The table below lists 8 point defects in crystals that contain silver with their change in volume per atom and distance to the site's neighbours. All values were calculated with CHGNet 0.3.0 in the chgnet package.

```
crystal   crystal structure                                           defect  change in volume (%)  mean distance to neighbours (Å)
Li2AgP             P6_3/mmc                                           25% Cd                  7.30                           2.8858
AgAu2Pt3                 C2                                         5.56% Li                 -0.31                           2.8696
AgGaS2                I-42d                       Pb-doped, cell of 64 atoms                  1.48                           2.7898
BaAg2Ge2             I4/mmm                                           10% Ga                  0.27                           2.7186
Na4AgCl5               Immm                        S-doped, cell of 30 atoms                  0.77                           2.7184
Cu3Ag                P4/mmm  16.7% Au, −2% biaxial strain in the (001) plane                  6.42                           2.7150
CoCu2Ag                P3m1                                         11.1% Fe                  0.16                           2.6762
CoAgO2             P6_3/mmc                                         8.33% Zn                  1.10                           2.0753
```

Li2AgP with 25% Cd has the largest change in volume per atom of all entries (7.30 %), while AgAu2Pt3 with 5.56% Li has the smallest (-0.31 %). There is no clear connection between the distance to the site's neighbours and the change in volume per atom of these crystals. Although BaAg2Ge2 with 10% Ga and Cu3Ag with 16.7% Au are close in distance to the site's neighbours, at 2.7186 Å and 2.7150 Å, their change in volume per atom is quite different (0.27 % and 6.42 %).